The table below lists the band gaps of 10 crystals that contain zirconium, as calculated with PBE in CP2K 2026.2. Before these calculations, the structures had been relaxed using PBEsol. The column of mean atomic mass followed from the formula alone and was not part of the calculated results.

```
crystal,band gap (eV),mean atomic mass (u)
ZrHfO4 (I-4m2),4.1,55.62
Zr3TiH8 (I4/mmm),0.0,27.47
Zr2HfTi2N5 (R3m),0.0,52.67
Sr3ZrTi2O9 (P-3m1),2.2,39.59
ZrTiPb2O6 (I4mm),2.1,64.95
BaZrNbPbO6 (P4_2/mmc),0.0,62.47
ZrHf6TiO16 (Amm2),3.4,61.08
Zr3Al4C6 (R-3m),0.0,34.90
Ca2ZrSnO6 (P4/mmm),2.9,38.61
ScZr3 (Cu3Au type),0.0,79.66
```

Splitting the table gave a mean band gap of 2.5 eV for the 6 crystals that contain oxygen and of 0.0 eV for the others. The values did not reveal any clear connection between the band gap and the mean atomic mass.